Volume per atom and density of crystals that contain strontium

For 17 crystals that contain strontium, we calculated the volume per atom and density with PET-MAD-S 1.6 in UPET 0.3.1, and the results are gathered in the table below. The mean atomic mass is simply worked out from the formula, so it is not a result of the calculations.

| crystal | structure | volume per atom (Å³) | density (g/cm³) | mean atomic mass (u) |
|---|---|---|---|---|
| Sr3CaMg8 | P3m1 | 31.3 | 2.201 | 41.45 |
| NaSr2SiI | P4mm | 42.1 | 2.786 | 70.64 |
| Sr2PBr | R-3m | 31.8 | 3.732 | 71.53 |
| Sr2AsBr | R-3m | 33.0 | 4.148 | 82.52 |
| SrLa | R-3m | 42.5 | 4.428 | 113.27 |
| Sr2AlInSn2 | P6_3mc | 30.3 | 5.066 | 92.41 |
| Sr3Mo2O9 | R-3c | 13.2 | 5.389 | 42.77 |
| SrNiO3 | P6_3/mmc | 11.9 | 5.418 | 38.86 |
| BaSrTi2O6 | Imm2 | 12.5 | 5.545 | 41.67 |
| BaSrTi2O6 | Amm2 | 12.4 | 5.564 | 41.67 |
| BaSrBi | I4/mmm | 41.4 | 5.804 | 144.64 |
| Sr2LuVO6 | P4/mmm | 13.1 | 6.292 | 49.71 |
| SrZrCo2O6 | P4/mmm | 10.1 | 6.462 | 39.27 |
| Sr3ZrHf2O9 | P4/mmm | 14.0 | 6.744 | 57.00 |
| SrPd2P2 | I4/mmm | 17.6 | 6.830 | 72.48 |
| SrHg2As2 | R-3m | 28.5 | 7.448 | 127.73 |
| BaSrHf2O6 | Fm-3m | 14.3 | 7.895 | 67.79 |

Crystals with a higher mean atomic mass mostly have a larger volume per atom as well, although this is a tendency rather than a strict rule. An exception appears with SrHg2As2 and NaSr2SiI. The volume per atom of SrHg2As2 is smaller (28.5 Å³, against 42.1 Å³ for NaSr2SiI), even though SrHg2As2 has the higher mean atomic mass (127.73 u, against 70.64 u). For the volume per atom, the two extremes are SrLa, at 42.5 Å³, and SrZrCo2O6, at 10.1 Å³.